Comparison of mean nearest-neighbour distance and surface energy across films that contain manganese

Listed below are the mean nearest-neighbour distance and surface energy of 14 films that contain manganese. None of the values is taken from experiment: each was calculated with SevenNet-0, with SevenNet used for the runs.

\begin{tabular}{lrrrr}
\hline
crystal & crystal structure & film & mean nearest-neighbour distance (Å) & surface energy (J/m²) \\
\hline
Mn2BiSb(11-20) & P-6m2 & 4.2 Å & 2.681 & 0.541 \\
MnRh(110) & CsCl type & 12.7 Å & 2.589 & 1.511 \\
MgMnGe(001) & P4/nmm & 12.9 Å & 2.585 & 0.307 \\
HfMnGe(10-10) & P-62m & 17.0 Å & 2.565 & 1.919 \\
KMnP(100) & P4/nmm & 9.5 Å & 2.560 & 0.578 \\
ZrVMnOs(110) & F-43m & 8.8 Å & 2.558 & 1.637 \\
MnCu5(001) & P2/m & 19.0 Å & 2.554 & 1.016 \\
CaMnSi(100) & P4/nmm & 5.9 Å & 2.533 & 0.944 \\
MnNiGe(11-20) & P6\_3/mmc & 4.1 Å & 2.479 & 1.248 \\
LaMn2Si2(101) & I4/mmm & 7.5 Å & 2.395 & 1.261 \\
MnFe5(100) & C2/m & 3.4 Å & 2.323 & 2.229 \\
VMnAlB2(010) & Amm2 & 5.8 Å & 2.014 & 2.696 \\
MnCoB2(100) & Pmn2\_1 & 9.0 Å & 1.948 & 2.495 \\
MnB2(11-20) & P6/mmm & 6.0 Å & 1.874 & 2.064 \\
\hline
\end{tabular}

The largest mean nearest-neighbour distance in the table is found for Mn2BiSb(11-20), at 2.681 Å, and the smallest mean nearest-neighbour distance for MnB2(11-20), at 1.874 Å. Crystals with a higher surface energy are generally found to have a smaller mean nearest-neighbour distance, although the trend is not followed in every case. If MnRh(110) is compared with CaMnSi(100), the tendency is seen to be reversed. The surface energy of MnRh(110) (1.511 J/m²) is higher than that of CaMnSi(100) (0.944 J/m²), whereas its mean nearest-neighbour distance (2.589 Å) is larger than that of CaMnSi(100) (2.533 Å).